### Crystals of three elements: formation energy and Debye temperature

Each row is one of 10 crystals of three elements. The columns give the formation energy and Debye temperature. These are calculated values (vdW-DF-cx, SIESTA).

```json
[
  {"crystal": "Ta2VMn", "structure": "P2/m", "formation energy (eV/atom)": 0.03, "elastic Debye temperature (K)": 338},
  {"crystal": "LaYCl6", "structure": "P-6", "formation energy (eV/atom)": -2.61, "elastic Debye temperature (K)": 271},
  {"crystal": "LiMgAl", "structure": "half-Heusler", "formation energy (eV/atom)": 0.24, "elastic Debye temperature (K)": 240},
  {"crystal": "LiMgSb", "structure": "half-Heusler", "formation energy (eV/atom)": -0.37, "elastic Debye temperature (K)": 250},
  {"crystal": "AlTlSb2", "structure": "P-4m2", "formation energy (eV/atom)": 0.05, "elastic Debye temperature (K)": 189},
  {"crystal": "CsCdSb", "structure": "P4/nmm", "formation energy (eV/atom)": -0.52, "elastic Debye temperature (K)": 141},
  {"crystal": "NaLi2P", "structure": "Heusler", "formation energy (eV/atom)": -0.58, "elastic Debye temperature (K)": 523},
  {"crystal": "CsRb3Cl4", "structure": "Im-3m", "formation energy (eV/atom)": -2.40, "elastic Debye temperature (K)": 211},
  {"crystal": "HfNiSi", "structure": "half-Heusler", "formation energy (eV/atom)": -0.82, "elastic Debye temperature (K)": 416},
  {"crystal": "KHgCl3", "structure": "cubic perovskite", "formation energy (eV/atom)": -1.59, "elastic Debye temperature (K)": 199}
]
```

The Debye temperature is highest for NaLi2P (523 K) and lowest for CsCdSb (141 K). Knowing the formation energy of a crystal in this table does not help you guess its Debye temperature. Split the table into two groups. The 3 crystals that contain antimony have a mean Debye temperature of 193 K. The rest have a mean of 314 K.